### Table of minimum direct gap and ionisation energy for films with (10-10) faces

For 12 films with (10-10) faces, the table gives minimum direct gap and ionisation energy as calculated with HSE06 in VASP. The structures were relaxed beforehand with PBEsol.

<table>
<tr><th>crystal</th><th>crystal structure</th><th>film</th><th>minimum direct gap (eV)</th><th>ionisation energy (eV)</th></tr>
<tr><td>SiO2(10-10)</td><td>P3_121</td><td>10.0 Å</td><td>5.612</td><td>9.1</td></tr>
<tr><td>BN(10-10)</td><td>wurtzite</td><td>13.2 Å</td><td>6.141</td><td>7.3</td></tr>
<tr><td>AlInO3(10-10)</td><td>P6_3/mmc</td><td>5.6 Å</td><td>3.079</td><td>7.1</td></tr>
<tr><td>Al2S3(10-10)</td><td>R-3c</td><td>7.0 Å</td><td>3.301</td><td>6.9</td></tr>
<tr><td>ZnO(10-10)</td><td>wurtzite</td><td>11.2 Å</td><td>2.488</td><td>6.9</td></tr>
<tr><td>AlN(10-10)</td><td>wurtzite</td><td>10.8 Å</td><td>3.948</td><td>6.5</td></tr>
<tr><td>ScGaO3(10-10)</td><td>P6_3/mmc</td><td>11.4 Å</td><td>3.153</td><td>5.8</td></tr>
<tr><td>Pb6SeS5(10-10)</td><td>P-3m1</td><td>7.3 Å</td><td>1.587</td><td>5.5</td></tr>
<tr><td>SiGe5C6(10-10)</td><td>P31m</td><td>4.8 Å</td><td>0.889</td><td>5.3</td></tr>
<tr><td>InAs(10-10)</td><td>wurtzite</td><td>14.9 Å</td><td>1.048</td><td>5.2</td></tr>
<tr><td>SnPb2Te2Se(10-10)</td><td>P-3m1</td><td>11.5 Å</td><td>0.713</td><td>4.6</td></tr>
<tr><td>Sc2Al3GaN6(10-10)</td><td>–</td><td>9 Å, Sc at the surface</td><td>2.923</td><td>4.5</td></tr>
</table>

The minimum direct gap is largest for BN(10-10) and smallest for SnPb2Te2Se(10-10), at 6.141 eV and 0.713 eV. In most cases, the crystals with the higher ionisation energy also have the larger minimum direct gap. One exception is AlInO3(10-10). Its ionisation energy is higher than that of AlN(10-10), 7.1 eV against 6.5 eV, but its minimum direct gap is smaller, 3.079 eV against 3.948 eV. SiGe5C6(10-10) and Sc2Al3GaN6(10-10) also run against the tendency, since the ionisation energy is higher for SiGe5C6(10-10) (5.3 eV against 4.5 eV) but the minimum direct gap of SiGe5C6(10-10) (0.889 eV) is smaller than that of Sc2Al3GaN6(10-10) (2.923 eV). The mean minimum direct gap is 4.337 eV among the 3 crystals that contain nitrogen and 2.430 eV among the rest.